**Crystals that contain nickel and their density of states near the Fermi level and formation energy**

We calculated the density of states near the Fermi level and formation energy of 8 crystals that contain nickel with r2SCAN in VASP 6.6.1. The results are collected in the table below. The mean atomic mass follows from the chemical formula alone, so it is not a calculated result.

```
crystal   structure  DOS within 0.2 eV of the Fermi level (states/eV per atom)  formation energy (eV/atom)  mean atomic mass (u)
GaNiPdAs     Pmn2_1                                                      0.299                       -0.41                    77
NiRuSi4        R-3m                                                      0.325                       -0.33                    45
SrNi3O4      P4/mmm                                                      0.443                       -1.48                    41
HfNi2Sn     Heusler                                                      0.491                       -0.50                   104
NiPd2Sn     Heusler                                                      0.561                       -0.30                    98
TaVNi6         Pmm2                                                      0.722                       -0.26                    73
Co3Ni3Pd        R3m                                                      1.016                        0.06                    66
NiMo2      fluorite                                                      1.224                        0.73                    84
```

The highest density of states near the Fermi level in the table belongs to NiMo2 (1.224 states/eV per atom), and the lowest to GaNiPdAs (0.299 states/eV per atom). The formation energy and the density of states near the Fermi level tend to rise together: a higher formation energy usually goes with a higher density of states near the Fermi level. Compare GaNiPdAs and SrNi3O4. GaNiPdAs has the higher formation energy, -0.41 eV/atom against -1.48 eV/atom. Its density of states near the Fermi level, however, is lower: 0.299 states/eV per atom against 0.443 states/eV per atom. Likewise, NiRuSi4 does not follow the tendency when set against HfNi2Sn. With -0.33 eV/atom, NiRuSi4 has the higher formation energy, while HfNi2Sn has -0.50 eV/atom. The density of states near the Fermi level of NiRuSi4, however, is lower: 0.325 states/eV per atom, where HfNi2Sn has 0.491 states/eV per atom.